The change in volume per atom, distance to the site's neighbours and density of states near the Fermi level of point defects in crystals that contain zirconium

What follows is a table of change in volume per atom, distance to the site's neighbours and density of states near the Fermi level for 11 point defects in crystals that contain zirconium, all of it calculated with PBEsol in the unnamed plane-wave code.

```
crystal     crystal structure                      defect  change in volume (%)  mean distance to neighbours (Å)  DOS within 0.4 eV of the Fermi level (states/eV per atom)
Zr2Ga                  I4/mcm                    12.5% Ge                  -0.2                           2.8125                                                        0.9
ZrTi2Ga4               I4/mmm  Hf-doped, cell of 28 atoms                  -0.2                           2.7806                                                        0.7
ZrHfWMo3                  R3m  Fe-doped, cell of 24 atoms                  -1.4                           2.5990                                                        0.6
Zr2Mo2SiC3             P6_3mc                      25% Al                   0.8                           2.8898                                                        0.4
Zr2HfTiSi4                 Pm                      25% Ta                  -2.0                           2.6937                                                        0.3
ZrNi3                P6_3/mmc                    16.7% Hf                  -0.2                           2.6359                                                        0.3
ZrNb3C4                  R-3m  Ti-doped, cell of 32 atoms                  -1.3                           2.2313                                                        0.3
Zr5HfN6                  P2/m   C-doped, cell of 24 atoms                   0.7                           2.2682                                                        0.3
ZrHfCN                    R3m                      25% Pb                   4.8                           2.4634                                                        0.3
ZrTiSi4                  Amm2  Al-doped, cell of 30 atoms                   0.4                           2.7444                                                        0.3
ZrTe                  WC type  Se-doped, cell of 36 atoms                  -0.9                           2.8084                                                        0.3
```

I looked for a link between the change in volume per atom and the distance to the site's neighbours in these crystals and did not find a clear one. The 3 crystals that contain carbon have a mean change in volume per atom of 1.4 %, the others one of -0.5 %.